Each of the 13 crystals that contain oxygen in the table was calculated with MACE-MPA-0 in MACE, and the columns give the resulting formation energy, density and mean nearest-neighbour distance.

| crystal | formation energy (eV/atom) | density (g/cm³) | mean nearest-neighbour distance (Å) |
|---|---|---|---|
| SiCO4 (P-3m1) | -1.519 | 2.1 | 1.456 |
| ZrSiGe2O8 (C2) | -2.415 | 3.0 | 1.726 |
| Mg2GeO4 (I-42d) | -2.447 | 3.5 | 1.841 |
| Sb4S5O5 (P-1) | -0.514 | 3.8 | 2.167 |
| Mg2ZnO3 (Immm) | -2.372 | 4.6 | 2.124 |
| In2CO3 (P6_3/mcm) | -1.102 | 4.8 | 1.828 |
| ZnCuSO (Pmmm) | -0.350 | 5.1 | 2.123 |
| SnSiO4 (I4_1/amd) | -2.231 | 5.3 | 1.723 |
| Sc2ZnPbO6 (P-6m2) | -2.244 | 5.9 | 2.062 |
| MgCdO2 (R-3m) | -1.945 | 6.0 | 2.215 |
| Ba2In2O5 (Pmm2) | -2.129 | 6.1 | 2.234 |
| Sr2TiPbO6 (I4/m) | -2.551 | 6.4 | 2.127 |
| La2HfPbO6 (P4/mmm) | -2.553 | 8.1 | 2.241 |

The highest density in the table belongs to La2HfPbO6 (8.1 g/cm³), the lowest to SiCO4 (2.1 g/cm³). Where the density is higher, the mean nearest-neighbour distance is usually larger too. Compare SnSiO4 and Sb4S5O5: the density is 5.3 g/cm³ for SnSiO4 and 3.8 g/cm³ for Sb4S5O5, yet the mean nearest-neighbour distance of SnSiO4, 1.723 Å, is smaller than that of Sb4S5O5, 2.167 Å. For the 3 crystals that contain lead, the mean density comes to 6.8 g/cm³. The remaining crystals average 4.4 g/cm³.